**Table of band gap and effective hole mass for crystals that contain molybdenum**

For 8 crystals that contain molybdenum, we calculated the band gap and effective hole mass with PBE in GPAW, and the results are gathered in the table below. The crystal structures used here had been relaxed beforehand with rev-vdW-DF2. The mean atomic mass follows from the formula and does not depend on the calculations.

| crystal | mean atomic mass (u) | band gap (eV) | hole mass (mₑ) |
|---|---|---|---|
| WMo3Te5Se3 (P3m1) | 112 | 0.4 | 1.039 |
| Mo4Te7Se (P3m1) | 113 | 0.5 | 1.581 |
| W2Mo2Te7Se (P3m1) | 128 | 0.5 | 1.307 |
| MoTeSe (P6_3mc) | 101 | 0.7 | 1.181 |
| W2Mo2TeSe7 (P3m1) | 103 | 0.7 | 1.472 |
| WMo3Te5S3 (Pm) | 100 | 0.7 | 2.116 |
| WMoTe4 (Cc) | 132 | 0.8 | 1.448 |
| WMo3S8 (Pmm2) | 61 | 0.9 | 0.760 |

The effective hole mass does not follow the mean atomic mass in any clear way across this table. The mean atomic mass of MoTeSe (101 u) is close to that of WMo3Te5S3 (100 u). Their effective hole mass, however, is quite different, 1.181 mₑ for MoTeSe and 2.116 mₑ for WMo3Te5S3. For the effective hole mass, the two extremes are WMo3Te5S3, at 2.116 mₑ, and WMo3S8, at 0.760 mₑ. With PBE, calculated band gaps usually fall short of measured ones.